# Surface energy and mean nearest-neighbour distance of films that contain lead, a worked exercise

The table below lists the surface energy and mean nearest-neighbour distance of 6 films that contain lead, all calculated with EAM in LAMMPS 22 Jul 2025.

| crystal | crystal structure | film | surface energy (J/m²) | mean nearest-neighbour distance (Å) |
|---|---|---|---|---|
| MgPb3(11-20) | P-6m2 | 7.0 Å | 0.43 | 3.26 |
| MgPb2(11-20) | P-6m2 | 6.9 Å | 0.44 | 3.24 |
| Mg5Pb(10-10) | P-62m | 9.6 Å | 0.45 | 3.19 |
| AlPb(100) | C2/m | 10.6 Å | 0.50 | 2.96 |
| MgPb(001) | C2/m | 5.4 Å | 0.52 | 3.05 |
| AgPb(110) | CsCl type | 7.8 Å | 0.57 | 3.05 |

Crystals with a higher surface energy tend, on the whole, to have a smaller mean nearest-neighbour distance. This does not hold for every pair. Although the surface energy of AgPb(110) (0.57 J/m²) is higher than that of AlPb(100) (0.50 J/m²), the mean nearest-neighbour distance of AgPb(110) is larger: 3.05 Å against 2.96 Å. Of all the crystals listed, MgPb3(11-20) has the largest mean nearest-neighbour distance (3.26 Å) and AlPb(100) the smallest (2.96 Å).